Table contents: mean nearest-neighbour distances of 16 crystals that contain tungsten, from PBE calculations performed with VASP. Unlike the other columns, the mean atomic mass follows from the chemical formula rather than from calculation.

| crystal | structure | mean nearest-neighbour distance (Å) | mean atomic mass (u) |
|---|---|---|---|
| TiWTe8 | P422 | 2.8495 | 125 |
| Ir2RuW | Pmm2 | 2.7051 | 167 |
| Fe3W3Sn2 | P-6m2 | 2.6284 | 120 |
| Al7CoW4 | Imm2 | 2.6196 | 82 |
| Zr2TiWSi8 | C222 | 2.5815 | 53 |
| HfWSi4 | F222 | 2.5499 | 79 |
| Ti2WMoSe2S2 | P3m1 | 2.4871 | 75 |
| Hf2WSnS8 | C2/m | 2.4807 | 76 |
| WP | Pnma | 2.4717 | 107 |
| TaWC2 | Pmm2 | 2.2219 | 97 |
| Tl6WO6 | R-3 | 2.1552 | 116 |
| Ti2WN3 | Immm | 2.1209 | 54 |
| VCrW2N4 | Pmm2 | 2.1094 | 66 |
| CsRbW4O12 | F-43m | 2.0951 | 64 |
| Sr2NiWO6 | I4/m | 2.0865 | 51 |
| MgWH2O5 | P-1 | 1.5512 | 32 |

The mean nearest-neighbour distance ranges from 1.5512 Å for MgWH2O5 to 2.8495 Å for TiWTe8. The data show a general trend of mean nearest-neighbour distance rising with mean atomic mass. For Tl6WO6 and Zr2TiWSi8 the trend does not hold: Tl6WO6 has the higher mean atomic mass (116 u, 53 u for Zr2TiWSi8), and its mean nearest-neighbour distance of 2.1552 Å is smaller than the 2.5815 Å of Zr2TiWSi8.